### Computed distance to the site's neighbours, change in volume per atom and density of states near the Fermi level across point defects in crystals that contain gold

Calculations with PBEsol in VASP give the distance to the site's neighbours, change in volume per atom and density of states near the Fermi level of 9 point defects in crystals that contain gold, collected in the table below.

```
crystal     crystal structure                      defect  mean distance to neighbours (Å)  change in volume (%)  DOS within 0.4 eV of the Fermi level (states/eV per atom)
MgGaAu                  P-62m  Cu-doped, cell of 27 atoms                            2.655                  -1.8                                                      0.291
GaAu                     Pnma                      25% Si                            2.707                  -0.9                                                      0.270
CuAu                   P4/mmm                      25% Ag                            2.721                  -0.3                                                      0.296
AuSn4                    Ccce                      25% Ag                            2.881                   0.2                                                      0.407
Ca3Au3Sb2P                P-6                       25% S                            2.918                  -1.1                                                      0.186
CdAuSn2                 P-3m1  Pb-doped, cell of 36 atoms                            3.128                   1.6                                                      0.364
Mg2Au3                  P-3m1                      25% Pb                            3.137                   3.7                                                      0.332
Li2CdAu               Heusler  In-doped, cell of 32 atoms                            2.750                   0.6                                                      0.287
Al2CuAu                P2_1/m  Cd-doped, cell of 32 atoms                            2.832                   0.6                                                      0.233
```

As a rule, distance to the site's neighbours and change in volume per atom rise together in this table. The tendency has exceptions, among them Ca3Au3Sb2P with 25% S and In-doped Li2CdAu. Although the distance to the site's neighbours of Ca3Au3Sb2P with 25% S is larger, at 2.918 Å against 2.750 Å, its change in volume per atom is smaller: -1.1 % against 0.6 %. Mg2Au3 with 25% Pb tops the list for change in volume per atom with 3.7 %, while Cu-doped MgGaAu comes last with -1.8 %.